The table below lists the density and lattice parameter a of 6 crystals with the rock-salt structure, calculated with RPBE in the unnamed code. The mean atomic mass is obtained from the composition and does not depend on the calculations.

```json
[
  {"crystal": "TiH", "mean atomic mass (u)": 24.44, "density (g/cm³)": 4.30, "a (Å)": 4.225},
  {"crystal": "SrO", "mean atomic mass (u)": 51.81, "density (g/cm³)": 4.74, "a (Å)": 5.257},
  {"crystal": "LaS", "mean atomic mass (u)": 85.48, "density (g/cm³)": 5.44, "a (Å)": 5.932},
  {"crystal": "BaO", "mean atomic mass (u)": 76.66, "density (g/cm³)": 5.68, "a (Å)": 5.641},
  {"crystal": "LaSe", "mean atomic mass (u)": 108.94, "density (g/cm³)": 6.19, "a (Å)": 6.161},
  {"crystal": "LaTe", "mean atomic mass (u)": 133.25, "density (g/cm³)": 6.30, "a (Å)": 6.549}
]
```

There is a general tendency for the mean atomic mass to be higher in crystals with a higher density. The tendency does not hold for BaO and LaS: with 5.68 g/cm³ the density of BaO is higher than the 5.44 g/cm³ of LaS, while the mean atomic mass of BaO, 76.66 u, is lower than that of LaS, 85.48 u. In the case of LaS and BaO, the heavier atoms of LaS are more than offset by its volume per atom of 26.1 Å³, compared with 22.4 Å³. As a result, LaS is the less dense of the two. For the 3 crystals that contain lanthanum, the density averages 5.98 g/cm³. The corresponding figure for the other crystals is 4.91 g/cm³. At the two ends of the range in density are TiH, with 4.30 g/cm³, and LaTe, with 6.30 g/cm³. Volumes calculated with RPBE tend to be slightly larger than measured ones, so the resulting densities are somewhat low.